For 16 films with (110) faces, the electron affinity and minimum direct gap listed here were calculated with r2SCAN+D3(BJ)-ATM, using the unnamed code.

```
crystal        crystal structure                    film  electron affinity (eV)  minimum direct gap (eV)
SnO2(110)                   Pbcn                   3.7 Å                     5.7                    2.282
KF(110)                rock salt                   3.8 Å                     0.5                    5.626
YSc2N3(110)                    –   9 Å, Y at the surface                     2.8                    0.419
K2O(110)            antifluorite                   4.5 Å                     1.1                    1.241
YSc4InN6(110)                  –  9 Å, In at the surface                     3.4                    0.872
Cs2PtBr6(110)              Fm-3m                   3.8 Å                     4.4                    2.098
ScAlN2(110)               P4/mmm                  15.0 Å                     2.2                    1.523
CuBSe2(110)                I-42d                   5.6 Å                     4.5                    1.018
HC2N3(110)                Cmc2_1                   3.9 Å                     3.7                    2.990
Sc4InN5(110)              I4/mmm                   9.1 Å                     2.7                    1.242
Sc3InN4(110)              P4/mmm                   6.8 Å                     2.4                    1.599
YSc4GaN6(110)                  –  9 Å, Ga at the surface                     3.6                    0.782
C(110)                   diamond         8.8 Å, H-capped                     0.6                    2.504
Sr2ZnAsP(110)             Cmc2_1                   8.2 Å                     1.6                    1.433
GeO2(110)                 rutile                   6.3 Å                     5.8                    2.644
AlCuSe2(110)               I-42d                   6.0 Å                     4.8                    1.137
```

Of the crystals listed, KF(110) has the largest minimum direct gap, 5.626 eV, and YSc2N3(110) the smallest, 0.419 eV. Within this set, knowing the electron affinity gives no clear indication of the minimum direct gap. On average, the minimum direct gap is 0.691 eV for the 3 crystals that contain yttrium, against 2.103 eV for the rest.